**Table of change in volume per atom and gap between filled and empty levels for point defects in crystals that contain tellurium**

Each row is one of 12 point defects in crystals that contain tellurium. The columns hold the change in volume per atom and gap between filled and empty levels. We calculated them in the unnamed code with HSE06.

```
crystal      crystal structure                      defect  change in volume (%)  gap between filled and empty levels (eV)
Sr5TeSe4                  I4/m   S-doped, cell of 40 atoms                 −0.53                                       2.9
InCuTe2                  I-42d  Zn-doped, cell of 32 atoms                  1.65                                       0.0
In4CuAg3Te8                P-4  Bi-doped, cell of 32 atoms                  0.27                                       0.0
Sn2Pb4Te5Se               P3m1  Ge-doped, cell of 36 atoms                 −0.39                                       0.9
GaInTe2                 I4/mcm                       25% S                 −4.23                                       0.2
Bi2TeO2                 I4/mmm                      25% Sb                 −0.68                                       0.4
GaHgSbTe                   R3m                    6.25% Se                 −0.98                                       0.3
ZnTe                    P6_422  Cd-doped, cell of 24 atoms                  1.61                                       1.2
Ga4SnSb2Te               I-42m   P-doped, cell of 32 atoms                 −2.72                                       0.0
CdAg2GeTe4               I-42m  Sb-doped, cell of 32 atoms                  1.87                                       0.0
Ag2HgGeTe3S                 Cm  Se-doped, cell of 32 atoms                  0.49                                       0.6
Mg2CdHgTe4                P3m1  In-doped, cell of 32 atoms                  1.25                                       0.0
```

There is no clear link between the gap between filled and empty levels and the change in volume per atom here.